Table: mean nearest-neighbour distance and surface energy of films with (11-20) faces that contain nitrogen

The following 9 films with (11-20) faces that contain nitrogen were calculated with PET-OMAD-S in UPET. The table gives their mean nearest-neighbour distance and surface energy.

\begin{tabular}{lrrrr}
\hline
crystal & crystal structure & film & mean nearest-neighbour distance (Å) & surface energy (J/m²) \\
\hline
Re3N(11-20) & P-6m2 & 5.6 Å & 2.1887 & 3.62 \\
ScTiCN(11-20) & R3m & 4.7 Å & 2.0505 & 3.22 \\
HfNbN2(11-20) & P-6m2 & 7.6 Å & 2.1138 & 2.48 \\
GaAl3N4(11-20) & P3m1 & 4.7 Å & 1.8367 & 2.28 \\
YScAlN3(11-20) & P3m1 & 8.0 Å & 2.0696 & 2.23 \\
YScInN3(11-20) & P3m1 & 6.7 Å & 2.1373 & 1.98 \\
TaMoN2(11-20) & P3m1 & 9.2 Å & 1.9880 & 1.30 \\
ZnSnN2(11-20) & P-6m2 & 3.7 Å & 2.0272 & 1.07 \\
In2PN(11-20) & P3m1 & 7.6 Å & 2.2066 & 0.49 \\
\hline
\end{tabular}

The data give no clear connection between mean nearest-neighbour distance and surface energy.